This section turns to 8 crystals that contain lead, whose density, minimum direct gap and mean nearest-neighbour distance were computed with optB86b-vdW as implemented in VASP 6.6.1 and are listed in the table that follows.

```
crystal    structure  density (g/cm³)  minimum direct gap (eV)  mean nearest-neighbour distance (Å)
PbBr2           Cmce            5.701                      2.5                                 3.04
PbI2            Cmce            5.962                      2.2                                 3.23
ZnPbSe2         P3m1            6.007                      1.3                                 2.59
ZnPbTe2         P3m1            6.032                      1.3                                 2.77
Pb4TeSeS2         Pm            7.687                      0.5                                 2.91
Pb3Se2S        P-3m1            7.953                      0.4                                 3.03
SnPbO3          P4mm            8.908                      2.0                                 2.15
HfPbO3          P4mm           10.135                      2.6                                 2.15
```

The highest density in the table is found for HfPbO3, namely 10.135 g/cm³, and the lowest for PbBr2, namely 5.701 g/cm³. Broadly speaking, the density falls as the mean nearest-neighbour distance rises in this set, so that crystals with a larger mean nearest-neighbour distance mostly show a lower density.

Pb3Se2S runs against this tendency: its mean nearest-neighbour distance of 3.03 Å is larger than that of ZnPbSe2 (2.59 Å), yet its density, 7.953 g/cm³, is higher than the 6.007 g/cm³ found for ZnPbSe2. PbBr2 and Pb3Se2S have nearly the same mean nearest-neighbour distance, 3.04 Å and 3.03 Å, yet their values of density differ clearly, at 5.701 g/cm³ and 7.953 g/cm³.